For 21 crystals of space group P-6m2 that contain carbon, the table gives the Drude plasma energy and c-axis product of resistivity and mean free path as we calculate them with PBEsol, using the unnamed code.

| crystal | Drude plasma energy (eV) | c-axis product of resistivity and mean free path (×10⁻¹⁶ Ω m²) |
|---|---|---|
| AlWC2 | 6.1 | 8.193 |
| AlMoC2 | 5.8 | 7.921 |
| NbVC2 | 5.4 | 5.631 |
| HfAlC2 | 5.1 | 4.325 |
| TiTaC2 | 4.9 | 7.480 |
| TaMoC2 | 4.6 | 18.995 |
| NbWC2 | 4.5 | 21.572 |
| TiTa2CN2 | 4.5 | 13.802 |
| Mo2AlC | 4.4 | 30.221 |
| Ti2CN | 4.3 | 7.398 |
| HfNbC2 | 4.1 | 12.392 |
| Mo2GeC | 4.1 | 9.892 |
| TaW2C3 | 4.1 | 34.076 |
| ZrHfC2 | 4.1 | 16.980 |
| Ta2NbCN2 | 4.0 | 37.575 |
| WMoC2 | 3.8 | 22.651 |
| ZrVC2 | 3.6 | 10.051 |
| Nb2SiC | 3.3 | 29.406 |
| Nb2MoCN2 | 3.0 | 108.060 |
| TiMo2CN2 | 2.8 | 50.557 |
| NbAlC2 | 2.0 | 52.940 |

Of all entries, AlWC2 shows the highest Drude plasma energy (6.1 eV) and NbAlC2 the lowest Drude plasma energy (2.0 eV). Sorting the rows by Drude plasma energy shows that the c-axis product of resistivity and mean free path mostly drops along the way, so a higher Drude plasma energy tends to mean a smaller c-axis product of resistivity and mean free path. The tendency does not hold for Mo2AlC and ZrVC2. Although Mo2AlC has the higher Drude plasma energy of the two, 4.4 eV against 3.6 eV, its c-axis product of resistivity and mean free path of 30.221 ×10⁻¹⁶ Ω m² is larger than the 10.051 ×10⁻¹⁶ Ω m² of ZrVC2.